# Band gap and volume per atom in a set of crystals that contain barium

The band gap and volume per atom shown here for 11 crystals that contain barium were obtained by calculation, with PBEsol as the method and VASP as the program.

| crystal | band gap (eV) | volume per atom (Å³) |
|---|---|---|
| BaHfSnPbO6 (P4mm) | 2.5 | 13.94 |
| Ba3Hf2SnO9 (P4/mmm) | 2.7 | 14.18 |
| Ba2LaSbO6 (C2/m) | 4.0 | 16.01 |
| K2BaSnO4 (C2/m) | 1.6 | 17.28 |
| BaSnO2 (P2_1/c) | 1.4 | 19.42 |
| Ba2NbSiS6 (P-3m1) | 0.0 | 21.68 |
| Ba4Cu4SbAsP2 (Imm2) | 0.0 | 24.34 |
| Ba3CaRu2Se9 (P-3m1) | 0.0 | 25.96 |
| BaSrMg4 (P6_3mc) | 0.0 | 31.40 |
| BaPbSe2 (P4/mmm) | 1.0 | 31.89 |
| BaSn2 (P-3m1) | 0.0 | 34.61 |

There is an inverse tendency here: a larger band gap usually comes with a smaller volume per atom. BaPbSe2 does not fit this tendency: its band gap is larger than that of Ba2NbSiS6 (1.0 eV against 0.0 eV), yet its volume per atom is larger (31.89 Å³ against 21.68 Å³). A second exception concerns Ba2LaSbO6 and BaHfSnPbO6. Ba2LaSbO6 has the larger band gap, 4.0 eV against 2.5 eV, yet its volume per atom is larger than that of BaHfSnPbO6, 16.01 Å³ against 13.94 Å³. Of all the crystals listed, BaSn2 has the largest volume per atom (34.61 Å³) and BaHfSnPbO6 the smallest (13.94 Å³). The mean volume per atom is 16.17 Å³ for the 5 crystals that contain oxygen and 28.31 Å³ for all the others.